The following table contains 9 crystals that contain cobalt. For each, the Debye temperature and mean nearest-neighbour distance were computed with PBEsol in VASP 6.6.1.

```
crystal      structure  elastic Debye temperature (K)  mean nearest-neighbour distance (Å)
CoMo2             Fmmm                          404.8                                 2.53
ZrCo2      cubic Laves                          467.4                                 2.54
NbAlCo2         P4/mmm                          509.6                                 2.50
LiCoO2            R-3m                          703.0                                 1.95
Be5Co            F-43m                         1017.0                                 2.14
MnCoS     half-Heusler                          251.8                                 2.32
CoRu            P4/mmm                          574.6                                 2.54
TaAlCoIr          P4mm                          398.6                                 2.54
Co3PbN           Pm-3m                          369.9                                 2.09
```

Of the crystals in the table, Be5Co has the highest Debye temperature at 1017.0 K, and MnCoS the lowest at 251.8 K. For the crystals listed, the Debye temperature gives no reliable indication of the mean nearest-neighbour distance.